Volumes per atom of crystals of space group Fmmm

Below are volumes per atom for 20 crystals of space group Fmmm. These are calculated values, obtained with PBEsol in the unnamed code. The mean atomic mass is not a calculated result. It follows from the formula.

| crystal | volume per atom (Å³) | mean atomic mass (u) |
|---|---|---|
| Sn | 26.29 | 119 |
| W2Mo3 | 15.48 | 131 |
| Ta2Al9W | 15.33 | 66 |
| Sc3GaN4 | 10.79 | 33 |
| Cd3Br2Cl2F2 | 28.06 | 67 |
| NbW2 | 16.20 | 154 |
| MgAl3B8 | 8.60 | 16 |
| TaMo2 | 16.02 | 124 |
| In2TeS | 28.06 | 97 |
| Mn2Fe3 | 10.73 | 55 |
| HgSi4 | 18.68 | 63 |
| MnCoB | 8.54 | 42 |
| Ni3CuO4 | 9.85 | 38 |
| Ti3NbMn4 | 13.00 | 57 |
| NaPdPb | 21.89 | 112 |
| NaAuPb | 24.04 | 142 |
| VZn3 | 13.75 | 62 |
| W3Mo2 | 15.55 | 149 |
| Ta2F | 15.69 | 127 |
| FeCoB | 8.52 | 42 |

Ta2Al9W and W3Mo2 have nearly the same volume per atom, 15.33 Å³ and 15.55 Å³. Their mean atomic masses differ clearly: 66 u against 149 u. Crystals with a larger volume per atom mostly have a higher mean atomic mass as well. An exception: Cd3Br2Cl2F2 has a larger volume per atom than W3Mo2 (28.06 Å³ against 15.55 Å³), yet its mean atomic mass of 67 u is lower than the 149 u of W3Mo2.